# Calculated defect formation energy and maximum gap near the Fermi level of point defects in crystals that contain antimony

Calculated values (PBE, SIESTA) of the defect formation energy and maximum gap near the Fermi level are tabulated for 11 point defects in crystals that contain antimony.

| crystal | crystal structure | defect | defect formation energy (eV) | max. gap near the Fermi level (eV) |
|---|---|---|---|---|
| Li2NbSbO6 | R3 | Li interstitial, cell of 41 atoms | -1.27 | 2.5 |
| PbSb2O6 | P-31m | H interstitial, cell of 28 atoms | 0.37 | 1.5 |
| Cs3Sb2Br9 | P-3m1 | H interstitial, cell of 29 atoms | 1.31 | 1.1 |
| Ti2Pb4Sb2O13 | Imm2 | O vacancy (site 5 of 7), cell of 41 atoms | 2.46 | 1.0 |
| AlSb | Cmc2_1 | Al vacancy, −1% biaxial strain in the (10-10) plane, cell of 31 atoms | 2.18 | 0.8 |
| Sb4Te3S3 | – | Sb-on-S antisite (6-fold site), sheet, cell of 20 atoms | 1.49 | 0.3 |
| AlGa3InSb5 | Imm2 | Sb vacancy (site 3 of 5), cell of 29 atoms | 2.89 | 0.3 |
| GaAgSbCl | R3m | Ag interstitial, cell of 29 atoms | 1.45 | 0.3 |
| B4SbP3 | P-43m | P-on-B antisite, cell of 32 atoms | 3.03 | 0.3 |
| ScPtSb | half-Heusler | Pt-on-Sc antisite, cell of 24 atoms | 4.36 | 0.2 |
| Ba2AlSbO6 | P4/mmm | O vacancy (next to 2 Sb), cell of 29 atoms | 2.67 | 0.2 |

Where the defect formation energy is higher, the maximum gap near the Fermi level is mostly smaller. Against the tendency, the maximum gap near the Fermi level of the O vacancy in Ti2Pb4Sb2O13 is larger than that of the Ag interstitial in GaAgSbCl (1.0 eV against 0.3 eV), although the O vacancy in Ti2Pb4Sb2O13 has the higher defect formation energy (2.46 eV against 1.45 eV). Split by whether they contain oxygen, the crystals give mean maximum gaps near the Fermi level of 1.3 eV (4 crystals) and 0.5 eV (the rest). Only neutral defects were considered, and atoms were taken as exchanged with the pure elements.